The table below lists the formation energy and density of states near the Fermi level of 10 crystals of space group Amm2, as calculated with PBE in CP2K.

<table>
<tr><th>crystal</th><th>formation energy (eV/atom)</th><th>DOS within 0.2 eV of the Fermi level (states/eV per atom)</th></tr>
<tr><td>Zr2VCo3Si3</td><td>−0.68</td><td>0.79</td></tr>
<tr><td>VW2N3</td><td>−0.57</td><td>0.52</td></tr>
<tr><td>La2AlGa3Ni2</td><td>−0.58</td><td>0.70</td></tr>
<tr><td>Ga3Pt3BC</td><td>0.36</td><td>0.44</td></tr>
<tr><td>Ni5PtSi3</td><td>−0.52</td><td>0.25</td></tr>
<tr><td>In3Pt3BC</td><td>0.27</td><td>0.43</td></tr>
<tr><td>ZrHfSi4</td><td>−0.63</td><td>0.23</td></tr>
<tr><td>TaWSi3Ge</td><td>−0.26</td><td>0.24</td></tr>
<tr><td>Al3Pt3BC</td><td>0.20</td><td>0.36</td></tr>
<tr><td>HfTiSi4</td><td>−0.57</td><td>0.23</td></tr>
</table>

The highest formation energy is found for Ga3Pt3BC and the lowest for Zr2VCo3Si3. In this table, the density of states near the Fermi level and the formation energy show no clear relation.